# Calculated density, band gap and mean nearest-neighbour distance of crystals that contain gallium

Calculations with Quantum ESPRESSO at the revPBE level yielded the density, band gap and mean nearest-neighbour distance reported below for 15 crystals that contain gallium.

| crystal | structure | density (g/cm³) | band gap (eV) | mean nearest-neighbour distance (Å) |
|---|---|---|---|---|
| AlGa2InP4 | P-42m | 3.745 | 1.3 | 2.42 |
| GaP | wurtzite | 3.938 | 1.3 | 2.40 |
| Al2Ga | I4/mmm | 3.950 | 0.0 | 2.87 |
| GaN | wurtzite | 5.832 | 1.7 | 1.98 |
| YAl2GaN4 | P-42m | 4.335 | 1.8 | 1.99 |
| Ga2AsN | P3m1 | 5.361 | 0.0 | 2.13 |
| GaAlN2 | P3m1 | 4.562 | 2.7 | 1.93 |
| ScAl2GaN4 | P-42m | 3.877 | 2.9 | 1.96 |
| GaAlP2 | P3m1 | 3.114 | 1.6 | 2.39 |
| ScGa2InO6 | Cm | 5.190 | 2.0 | 1.96 |
| GaAlP2 | P-4m2 | 3.112 | 1.7 | 2.39 |
| LuGa2InO6 | Cm | 6.907 | 2.0 | 1.97 |
| Ga3SbAsP | P3m1 | 4.784 | 0.0 | 2.48 |
| NbGa2 | P6/mmm | 7.695 | 0.0 | 2.68 |
| GaNi | CsCl type | 8.415 | 0.0 | 2.54 |

No systematic connection between the density and the band gap is apparent in these data. A similar density, 3.938 g/cm³ for GaP and 3.950 g/cm³ for Al2Ga, does not imply a similar band gap: the values are 1.3 eV and 0.0 eV.